### Computed surface energy and mean nearest-neighbour distance for films with (10-11) faces

We calculated the surface energy and mean nearest-neighbour distance of 12 films with (10-11) faces with MEAM, using LAMMPS 22 Jul 2025, and collected the results in this table.

\begin{tabular}{lrrrr}
\hline
crystal & crystal structure & film & surface energy (J/m²) & mean nearest-neighbour distance (Å) \\
\hline
AlCo(10-11) & R-3m & 4.7 Å & 1.33 & 2.35 \\
Cu4Pt(10-11) & R-3m & 4.5 Å & 1.41 & 2.46 \\
Ni4Pd(10-11) & R-3m & 8.9 Å & 1.73 & 2.47 \\
Ni2Cu3(10-11) & R-3m & 8.6 Å & 1.58 & 2.48 \\
Cu(10-11) & hcp & 7.9 Å & 1.28 & 2.50 \\
NiPd(10-11) & R-3m & 9.3 Å & 1.49 & 2.53 \\
CuPt(10-11) & R-3m & 6.9 Å & 1.69 & 2.57 \\
Rh(10-11) & hcp & 8.2 Å & 2.75 & 2.68 \\
MgAl4(10-11) & R-3m & 5.0 Å & 0.82 & 2.80 \\
Al(10-11) & hcp & 10.9 Å & 0.72 & 2.82 \\
Ti(10-11) & hcp & 19.8 Å & 2.36 & 2.87 \\
Zr(10-11) & hcp & 14.8 Å & 2.41 & 3.12 \\
\hline
\end{tabular}

Knowing the mean nearest-neighbour distance of a crystal here doesn't tell you much about its surface energy.